### Table of shear modulus, mean nearest-neighbour distance and transverse speed of sound for crystals of space group Fd-3m

This data set lists the shear modulus, mean nearest-neighbour distance and transverse speed of sound of 15 crystals of space group Fd-3m, all calculated with PET-OMat-S in UPET.

```
crystal  shear modulus (GPa)  mean nearest-neighbour distance (Å)  transverse speed of sound (km/s)
RbAlO2                  42.0                               2.1583                               3.4
Sn3N4                   94.5                               2.1452                               3.6
YScN2                  126.7                               2.3376                               5.0
FeRu                   100.4                               2.6329                               3.2
Co3O4                   76.3                               1.9327                               3.6
LiSbTe2                 17.8                               3.0523                               1.8
Hf3N4                   79.0                               2.1163                               2.7
TiCrN2                 111.1                               2.0807                               4.4
Pd                      57.9                               2.7278                               2.3
La2V2O7                 66.5                               2.0699                               3.4
FeNiO2                  35.4                               2.1406                               2.4
Si3N4                  248.9                               1.8163                               7.9
Ge3N4                  159.2                               1.9435                               5.0
NbVC2                  171.7                               2.1485                               5.0
Ni                      77.9                               2.4222                               3.0
```

A higher transverse speed of sound mostly goes together with a higher shear modulus in this set, with some exceptions. One departure from this trend is RbAlO2: its transverse speed of sound of 3.4 km/s is higher than that of Hf3N4 (2.7 km/s), yet its shear modulus, 42.0 GPa, is lower than the 79.0 GPa of Hf3N4.